PBE calculations in VASP 6.6.1 supply the change in volume per atom and distance to the site's neighbours for the 9 rubidium-doped crystals that contain potassium of this table.

\begin{tabular}{lrrrr}
\hline
crystal & crystal structure & defect & change in volume (\%) & mean distance to neighbours (Å) \\
\hline
K2LiAgS2 & P-4m2 & Rb-doped, cell of 24 atoms & 1.225 & 3.3606 \\
K & bcc & Rb-doped, cell of 32 atoms & 0.590 & 4.6347 \\
KNaTiF6 & F-43m & Rb-doped, cell of 36 atoms & 0.985 & 3.0214 \\
K2PH4N & Pm & Rb-doped, cell of 32 atoms & 1.956 & 3.4085 \\
KO3 & I4/mcm & Rb-doped, cell of 32 atoms & 2.209 & 3.0032 \\
K6BrCl5 & P2/m & Rb-doped, cell of 24 atoms & 1.262 & 3.3048 \\
K5Sr2Sb3 & I4/mmm & Rb-doped, cell of 30 atoms & 0.360 & 3.8779 \\
K2WCl6 & Fm-3m & Rb-doped, cell of 36 atoms & 0.786 & 3.5745 \\
KAu4Sn2 & I4/mcm & Rb-doped, cell of 28 atoms & 0.706 & 3.5939 \\
\hline
\end{tabular}

The change in volume per atom ranges from 0.360 % for Rb-doped K5Sr2Sb3 to 2.209 % for Rb-doped KO3. As a rule, the change in volume per atom is smaller where the distance to the site's neighbours is larger, with some exceptions. Compared with Rb-doped KNaTiF6, Rb-doped K2PH4N has the larger distance to the site's neighbours (3.4085 Å against 3.0214 Å) and still the larger change in volume per atom (1.956 % against 0.985 %).